The table below lists the Debye temperature, maximum zone-centre phonon frequency without LO shift, Poisson's ratio and elastic constant C12 of 7 crystals with the zinc-blende structure, calculated at the WC level with SIESTA.

<table>
<tr><th>crystal</th><th>elastic Debye temperature (K)</th><th>max. phonon at Γ, no LO shift (cm⁻¹)</th><th>Poisson's ratio</th><th>C12 (GPa)</th></tr>
<tr><td>AlAs</td><td>381.7</td><td>357.3</td><td>0.27</td><td>53</td></tr>
<tr><td>InAs</td><td>237.1</td><td>216.2</td><td>0.30</td><td>45</td></tr>
<tr><td>InSb</td><td>194.6</td><td>179.8</td><td>0.30</td><td>35</td></tr>
<tr><td>InP</td><td>292.3</td><td>300.1</td><td>0.29</td><td>52</td></tr>
<tr><td>GaAs</td><td>329.2</td><td>267.1</td><td>0.25</td><td>49</td></tr>
<tr><td>BAs</td><td>652.8</td><td>687.2</td><td>0.14</td><td>60</td></tr>
<tr><td>InN</td><td>353.4</td><td>445.1</td><td>0.33</td><td>110</td></tr>
</table>

At the top of the range for maximum zone-centre phonon frequency without LO shift is BAs, with 687.2 cm⁻¹. At the bottom is InSb, with 179.8 cm⁻¹. There is a general tendency for the elastic constant C12 to be higher where the maximum zone-centre phonon frequency without LO shift is higher.

Compare BAs with InN: maximum zone-centre phonon frequency without LO shift 687.2 cm⁻¹ against 445.1 cm⁻¹, elastic constant C12 60 GPa against 110 GPa. Here the higher maximum zone-centre phonon frequency without LO shift comes with a lower elastic constant C12, contrary to the tendency. Averaged over the 4 crystals that contain indium, the maximum zone-centre phonon frequency without LO shift is 285.3 cm⁻¹. For the others the mean is 437.2 cm⁻¹.